# Calculated density of states near the Fermi level and work function of films that contain carbon

The table below lists the density of states near the Fermi level and work function of 16 films that contain carbon, calculated with r2SCAN in VASP. Prior to these calculations, the crystal structures were relaxed with PBEsol.

```
crystal          crystal structure                    film  DOS within 0.2 eV of the Fermi level (states/eV per atom)  work function (eV)
LaC2(110)                   I4/mmm                  11.0 Å                                                      0.348                2.28
La2C3I(001)                      –  13 Å, I at the surface                                                      0.261                2.79
Ti4CN3(110)                 P4/mmm                  10.6 Å                                                      0.422                3.04
Zr2CS(11-20)              P6_3/mmc                   8.5 Å                                                      0.454                3.07
Zr2SnC(11-20)             P6_3/mmc                   6.7 Å                                                      0.600                3.23
Hf4CN3(11-20)                 R-3m                   8.0 Å                                                      0.465                3.33
Zr2HfCN2(10-10)              P-3m1                   5.6 Å                                                      0.501                3.55
Ta2C(11-20)              CdI2 type                   4.6 Å                                                      0.721                3.66
LaRh2B2C(100)               I4/mmm                   3.9 Å                                                      0.363                3.69
TiNb3CN3(11-20)                R3m                   4.6 Å                                                      0.576                3.75
ZrHf2CN2(10-10)              P-3m1                  11.2 Å                                                      0.239                3.79
Ti2CN(10-10)                  R-3m                   4.3 Å                                                      0.513                4.01
Ta2Nb2CN3(010)                C2/m                   4.5 Å                                                      0.574                4.16
TaW2C3(11-20)                P-6m2                   8.8 Å                                                      0.473                4.53
Si4GeC(11-20)                 P3m1                   7.3 Å                                                      0.173                4.96
LiC6(10-10)                 P6/mmm                   7.5 Å                                                      0.276                5.72
```

The work function does not appear to follow the density of states near the Fermi level in any consistent way across this set of crystals. The work function ranges from 2.28 eV for LaC2(110) to 5.72 eV for LiC6(10-10).